# Densities for a set of crystals of space group P6/mmm

For this exercise I calculated the densities of 10 crystals of space group P6/mmm with PBE, running VASP, and collected the results in the table below. Unlike the other columns, the mean atomic mass needs no calculation beyond the formula.

| crystal | density (g/cm³) | mean atomic mass (u) |
|---|---|---|
| GaH3 | 2.6 | 18.19 |
| Si5Cl | 2.9 | 29.31 |
| Nb3WC4 | 7.8 | 63.83 |
| NbIn2S3 | 4.8 | 69.79 |
| Sc2Ga3In2 | 2.9 | 75.53 |
| Sr3ZnGa2 | 3.1 | 77.95 |
| PdGe4 | 6.6 | 79.39 |
| CrCd2 | 7.7 | 92.27 |
| Hf5S3 | 8.1 | 123.58 |
| Ta3Br2 | 9.0 | 140.53 |

Crystals with a higher density mostly have a higher mean atomic mass as well. Among the exceptions I count Nb3WC4 and Sr3ZnGa2. Here the crystal with the higher density, Nb3WC4 (7.8 g/cm³ against 3.1 g/cm³), has the lower mean atomic mass (63.83 u against 77.95 u). The volume per atom is 41.93 Å³ for Sr3ZnGa2 and 13.51 Å³ for Nb3WC4. This is why Sr3ZnGa2 is less dense than Nb3WC4 despite its heavier atoms: density is mean atomic mass divided by volume per atom. Of all entries, Ta3Br2 has the highest density, at 9.0 g/cm³, and GaH3 the lowest, at 2.6 g/cm³. Averaged over the 3 crystals that contain gallium, the density is 2.9 g/cm³, against 6.7 g/cm³ for the rest.